Maximum gap near the Fermi level and maximum atomic spin moment across point defects in crystals that contain silicon

For 9 point defects in crystals that contain silicon, the maximum gap near the Fermi level and maximum atomic spin moment were calculated with HSE06, using Quantum ESPRESSO 7.5. The results are collected in the table that follows. The geometries were not optimised in these calculations but taken from an earlier relaxation with r2SCAN.

```
crystal	crystal structure	defect	max. gap near the Fermi level (eV)	max. spin moment of an atom (μB)
KLaSiS4	P2_1/m	12.5% Cl	1.3	0.2
MgSiP2O8	Amm2	P vacancy (site 2 of 2), cell of 23 atoms	2.6	0.5
BeSiN2	Pna2_1	N vacancy (site 2 of 2), cell of 31 atoms	3.0	0.1
Si3N4	I-43d	Si vacancy, cell of 27 atoms	2.9	0.5
SiS2	I-42d	Au-doped, cell of 24 atoms	2.4	0.1
TiSiO4	F-43m	V-doped, cell of 24 atoms	2.5	0.7
ZrSiO4	I4_1/a	Zr vacancy, cell of 23 atoms	2.9	0.9
Si	diamond	Si vacancy, cell of 53 atoms	0.2	0.2
TiSi3O8	P2/m	12.5% N	2.7	0.6
```

The largest maximum gap near the Fermi level in the table belongs to the N vacancy in BeSiN2 (3.0 eV), the smallest to the Si vacancy in Si (0.2 eV). In this table, the maximum atomic spin moment and the maximum gap near the Fermi level show no clear relation to each other.